Using optB88-vdW in CP2K 2026.2, we calculated the Fermi velocities of 14 crystals that contain silicon, and the results are collected in the table below. The structures used here come from an earlier relaxation with PBEsol, a different method from the one used for the values. Mean atomic masses come straight from the formulae rather than from the calculations.

| crystal | mean Fermi velocity (×10⁵ m/s) | mean atomic mass (u) |
|---|---|---|
| SiC (WC type) | 10.837 | 20.0 |
| TiSi2 (fluorite) | 3.295 | 34.7 |
| ScSi (Cmcm) | 4.169 | 36.5 |
| MoSiC2 (R3m) | 3.096 | 37.0 |
| NiSi2 (fluorite) | 7.005 | 38.3 |
| CoSi2 (fluorite) | 7.643 | 38.4 |
| RuSi2 (fluorite) | 5.076 | 52.4 |
| TaSiC2 (R3m) | 3.634 | 58.3 |
| WSiC2 (R3m) | 3.395 | 59.0 |
| HfTiSiN (R3m) | 4.652 | 67.1 |
| HfVSiN (R3m) | 3.279 | 67.9 |
| NiIrSi2 (Pmm2) | 5.491 | 76.8 |
| ZrHfSiN (R3m) | 5.827 | 78.0 |
| HfMoSiN (R3m) | 3.080 | 79.1 |

Of all the crystals here, SiC has the highest Fermi velocity, at 10.837 ×10⁵ m/s, and HfMoSiN the lowest Fermi velocity, at 3.080 ×10⁵ m/s. As far as this table goes, the Fermi velocity and the mean atomic mass seem to be unrelated. A similar Fermi velocity need not mean a similar mean atomic mass. TiSi2 and HfVSiN are all but level on Fermi velocity, at 3.295 ×10⁵ m/s and 3.279 ×10⁵ m/s, but their mean atomic mass comes to 34.7 u and 67.9 u respectively.